### Calculated values of change in volume per atom and distance to the site's neighbours for point defects in crystals that contain arsenic

For 15 point defects in crystals that contain arsenic, the change in volume per atom and distance to the site's neighbours were calculated with LAK, using VASP 6.6.1. The results are collected in the following table.

| crystal | crystal structure | defect | change in volume (%) | mean distance to neighbours (Å) |
|---|---|---|---|---|
| In2SbAs | P-4m2 | 25% Zn | -6.12 | 2.61 |
| In5As2P3 | I-4m2 | 20% Si | -5.71 | 2.42 |
| Al3SbAs2 | P3m1 | 16.7% Be | -3.75 | 2.41 |
| AlGa4InAs6 | P3m1 | 16.7% S | 0.16 | 2.47 |
| Al4AsP3 | P-4m2 | 25% Ge, +1.5% biaxial strain in the (001) plane | 0.69 | 2.46 |
| B4AsPN2 | P1 | 25% C | 0.98 | 1.54 |
| AlInAsP | R3m | Ge-doped, cell of 32 atoms | 0.99 | 2.58 |
| NiIrAs | P4/nmm | 25% Cu | 1.59 | 2.66 |
| BAs | zinc blende | Bi-doped, cell of 54 atoms | 1.73 | 2.28 |
| Ga4SbAs3 | P3m1 | Pb-doped, cell of 32 atoms | 2.71 | 2.83 |
| GaIn3As4 | R3m | Pb-doped, cell of 32 atoms | 2.74 | 2.83 |
| Nb4AsP3 | Pmm2 | 25% Zr, −2% biaxial strain in the (001) plane | 2.90 | 2.65 |
| GaIn3SbAs3 | Pmm2 | 16.7% Te, +1% biaxial strain in the (001) plane | 3.21 | 2.86 |
| In5AsP4 | R3m | 25% S | 3.48 | 2.67 |
| GaAs | zinc blende | 12.5% Sb | 6.97 | 2.74 |

The distance to the site's neighbours and the change in volume per atom went largely together: a larger distance to the site's neighbours usually came with a larger change in volume per atom. This did not hold for In2SbAs with 25% Zn and Bi-doped BAs. The distance to the site's neighbours of In2SbAs with 25% Zn was larger (2.61 Å against 2.28 Å), while its change in volume per atom was smaller (-6.12 % against 1.73 %).